The table lists the mean nearest-neighbour distance and density of 12 crystals that contain cobalt, calculated with PBE in the unnamed code. The mean atomic mass follows from the formula alone and was not calculated.

| crystal | mean nearest-neighbour distance (Å) | density (g/cm³) | mean atomic mass (u) |
|---|---|---|---|
| YCoO3 (P6_3/mmc) | 1.972 | 5.307 | 39.2 |
| Zn5CoO6 (Cm) | 1.993 | 5.428 | 40.2 |
| La2HfCoO6 (Fm-3m) | 2.175 | 7.705 | 61.1 |
| Co3NiSi8 (C2/m) | 2.314 | 4.934 | 38.3 |
| Co4IrSi10 (C2/m) | 2.322 | 5.880 | 47.3 |
| Co2NiRuSi8 (P2/m) | 2.327 | 5.147 | 41.9 |
| Co2RuSi6 (Immm) | 2.340 | 5.261 | 43.0 |
| CoCu6Pt (P4/mmm) | 2.557 | 10.659 | 79.4 |
| In4Co6AgPd (Pmm2) | 2.561 | 8.277 | 85.6 |
| Al6CoIr5 (Cmmm) | 2.563 | 12.182 | 98.5 |
| ZrCoAs (P4_2/mmc) | 2.576 | 7.157 | 75.0 |
| Lu2Ga8Co (P4/mmm) | 2.735 | 8.278 | 87.9 |

In most cases, the density is higher where the mean atomic mass is higher. The tendency does not hold for Co2NiRuSi8 relative to YCoO3: with 41.9 u against 39.2 u, Co2NiRuSi8 has the higher mean atomic mass, but its density of 5.147 g/cm³ is lower than that of YCoO3, 5.307 g/cm³. The volume per atom is 13.51 Å³ for Co2NiRuSi8 and 12.26 Å³ for YCoO3. This difference outweighs the heavier atoms of Co2NiRuSi8, which is why Co2NiRuSi8 is the less dense crystal. The lowest density in the table is that of Co3NiSi8 (4.934 g/cm³), and the highest density is that of Al6CoIr5 (12.182 g/cm³). A mean density of 5.306 g/cm³ is found for the 4 crystals that contain silicon, against 8.124 g/cm³ for the rest.